**Overview of volume per atom and elastic constant C11 in crystals that contain iron**

Below are the volume per atom and elastic constant C11 of 13 crystals that contain iron. All values come from EAM calculations run in LAMMPS 22 Jul 2025.

| crystal | structure | volume per atom (Å³) | C11 (GPa) |
|---|---|---|---|
| Fe2Co3Cu3 | P4mm | 11.61 | 161.20 |
| Fe6AuPt | P4/mmm | 12.43 | 165.66 |
| Fe7Co4Ni3 | P4mm | 11.44 | 182.91 |
| FeNi7 | Fm-3m | 10.98 | 223.68 |
| FeAuPd6 | P4/mmm | 14.64 | 228.58 |
| Fe12PdPt3 | I4/mmm | 12.10 | 240.34 |
| FePd3 | Cu3Au type | 14.03 | 242.15 |
| Fe2Co2Pd | R3m | 12.27 | 242.72 |
| Fe2PdPt | P4/mmm | 12.99 | 256.15 |
| FeNi2Pt2 | R-3m | 12.77 | 257.80 |
| Fe2Co3Ni3 | R-3m | 11.28 | 267.63 |
| FeCo2Ni | P4mm | 11.19 | 272.78 |
| FeCo2Pd4 | R-3m | 13.47 | 289.71 |

Knowing the volume per atom of a crystal here says little about its elastic constant C11. FeAuPd6 shows the largest volume per atom in the table (14.64 Å³). The smallest volume per atom belongs to FeNi7 (10.98 Å³). A mean volume per atom of 13.25 Å³ is found for the 6 crystals that contain palladium. The other crystals average 11.67 Å³.